### Computed band gap and effective electron mass for crystals that contain oxygen

Calculations with LDA in GPAW gave the band gap and effective electron mass of 6 crystals that contain oxygen, which are listed in the table. The calculations used structures relaxed beforehand with PBEsol. The mean atomic masses were derived from the formulas alone. As is usual for LDA, the calculated band gaps were likely smaller than measured ones.

| crystal | structure | mean atomic mass (u) | band gap (eV) | electron mass (mₑ) |
|---|---|---|---|---|
| NaMgBO3 | C2/c | 18 | 3.64 | 0.5 |
| TiWO5 | Pmc2_1 | 45 | 0.67 | 0.9 |
| BaSrTi2O6 | R3m | 42 | 2.08 | 0.7 |
| Al2O3 | C2/m | 20 | 4.57 | 0.4 |
| Al6TeO12 | R-3 | 25 | 3.36 | 0.6 |
| Li2NbBiO6 | R3 | 41 | 1.53 | 0.8 |

The effective electron mass ran in reverse to the band gap throughout the table, with no exceptions. The effective electron mass was largest for TiWO5, with 0.9 mₑ, and smallest for Al2O3, with 0.4 mₑ.